Calculated electron affinity, band gap and ionisation energy of sheets that contain tellurium

For 8 sheets that contain tellurium, the electron affinity, band gap and ionisation energy were calculated with LAK, using VASP 6.6.1, and the results are collected in the table. Lattice and atomic positions were taken from an earlier relaxation carried out with PBE+D3(BJ).

```json
[
  {"crystal": "Sc2Te3", "form": "2 layers", "electron affinity (eV)": 4.72, "band gap (eV)": 0.69, "ionisation energy (eV)": 5.415},
  {"crystal": "Bi2Te2Se", "form": "3 layers", "electron affinity (eV)": 4.25, "band gap (eV)": 0.70, "ionisation energy (eV)": 4.946},
  {"crystal": "Sb2Te3", "form": "2 layers", "electron affinity (eV)": 4.06, "band gap (eV)": 0.41, "ionisation energy (eV)": 4.474},
  {"crystal": "Ga2TeSe", "form": "2 layers", "electron affinity (eV)": 4.03, "band gap (eV)": 1.60, "ionisation energy (eV)": 5.631},
  {"crystal": "Bi2TeSe2", "form": "single layer", "electron affinity (eV)": 4.42, "band gap (eV)": 1.77, "ionisation energy (eV)": 6.188},
  {"crystal": "BiSb3Te6", "form": "single layer", "electron affinity (eV)": 3.98, "band gap (eV)": 1.00, "ionisation energy (eV)": 4.972},
  {"crystal": "MnBi2Te4", "form": "2 layers", "electron affinity (eV)": 3.77, "band gap (eV)": 0.81, "ionisation energy (eV)": 4.585},
  {"crystal": "InTe", "form": "single layer", "electron affinity (eV)": 3.57, "band gap (eV)": 2.11, "ionisation energy (eV)": 5.675}
]
```

The ionisation energy and the band gap move mostly in the same direction: a higher ionisation energy usually goes with a larger band gap. The tendency does not hold for Sc2Te3 compared with MnBi2Te4. With 5.415 eV its ionisation energy is higher than the 4.585 eV of MnBi2Te4, while its band gap of 0.69 eV is smaller than 0.81 eV. The ionisation energy spans from 4.474 eV for Sb2Te3 to 6.188 eV for Bi2TeSe2.